**On the estimated Vickers hardness, longitudinal speed of sound and Poisson's ratio of crystals of three elements**

Calculated values of the estimated Vickers hardness, longitudinal speed of sound and Poisson's ratio are given below for 11 crystals of three elements. They were obtained with PET-OMat-S+D3(BJ), using UPET.

```
crystal   structure  estimated Vickers hardness (GPa)  longitudinal speed of sound (km/s)  Poisson's ratio
In2SbP       Pmn2_1                               3.9                                 4.0           0.2814
In4SbP3       P-43m                               4.0                                 4.3           0.2927
GaIn5P6        P3m1                               4.8                                 4.9           0.2965
Al3SbAs2       C222                               5.3                                 5.4           0.2765
GaAl3As4      P-43m                               6.0                                 5.5           0.2659
AlIn3N4       P-43m                              10.5                                 6.1           0.2900
Al4As3P         R3m                               6.2                                 6.2           0.2720
Ga2InN3        P3m1                              12.6                                 6.4           0.2678
Al2PN           R3m                               9.2                                 8.4           0.2771
Si3Ge3N8         C2                              19.2                                 9.2           0.2618
Si7SnC8          Cm                              24.7                                10.4           0.1810
```

In general, a higher longitudinal speed of sound is accompanied by a higher estimated Vickers hardness, although the relation is not strict. An exception is provided by Al4As3P and AlIn3N4. The longitudinal speed of sound is higher for Al4As3P, at 6.2 km/s compared with 6.1 km/s, yet the estimated Vickers hardness of Al4As3P is lower, at 6.2 GPa compared with 10.5 GPa. When the 3 crystals that contain antimony are taken separately, their longitudinal speeds of sound average 4.6 km/s. The other crystals average 7.1 km/s.